**Calculated band gap and surface energy of films with (100) faces**

The table below lists the band gap and surface energy of 10 films with (100) faces, all calculated with PBEsol in VASP.

<table>
<tr><th>crystal</th><th>crystal structure</th><th>film</th><th>band gap (eV)</th><th>surface energy (J/m²)</th></tr>
<tr><td>WMo3C4(100)</td><td>Imm2</td><td>5.8 Å</td><td>0.000</td><td>3.83</td></tr>
<tr><td>YAl4N5(100)</td><td>C2/m</td><td>13.0 Å</td><td>0.151</td><td>2.66</td></tr>
<tr><td>HfSi2(100)</td><td>Cmcm</td><td>3.7 Å</td><td>0.000</td><td>2.17</td></tr>
<tr><td>TiSi(100)</td><td>Cmmm</td><td>10.8 Å</td><td>0.000</td><td>1.76</td></tr>
<tr><td>LiSiNO(100)</td><td>Pca2_1</td><td>7.8 Å</td><td>3.531</td><td>1.67</td></tr>
<tr><td>InPd2(100)</td><td>Pnma</td><td>11.3 Å</td><td>0.000</td><td>1.39</td></tr>
<tr><td>BaSrHfTiO6(100)</td><td>I-4</td><td>8.5 Å</td><td>2.809</td><td>1.22</td></tr>
<tr><td>Sr2TiO4(100)</td><td>I4/mmm</td><td>7.7 Å</td><td>2.379</td><td>1.02</td></tr>
<tr><td>Cd4HgTe4Se(100)</td><td>Imm2</td><td>9.1 Å</td><td>1.216</td><td>0.24</td></tr>
<tr><td>K3Na2Cl5(100)</td><td>Immm</td><td>4.2 Å</td><td>4.797</td><td>0.20</td></tr>
</table>

There is a general tendency for the surface energy to be lower in crystals whose band gap is larger. LiSiNO(100) and Cd4HgTe4Se(100) go against this: LiSiNO(100) has the larger band gap of the two (3.531 eV against 1.216 eV), yet its surface energy is higher (1.67 J/m² against 0.24 J/m²).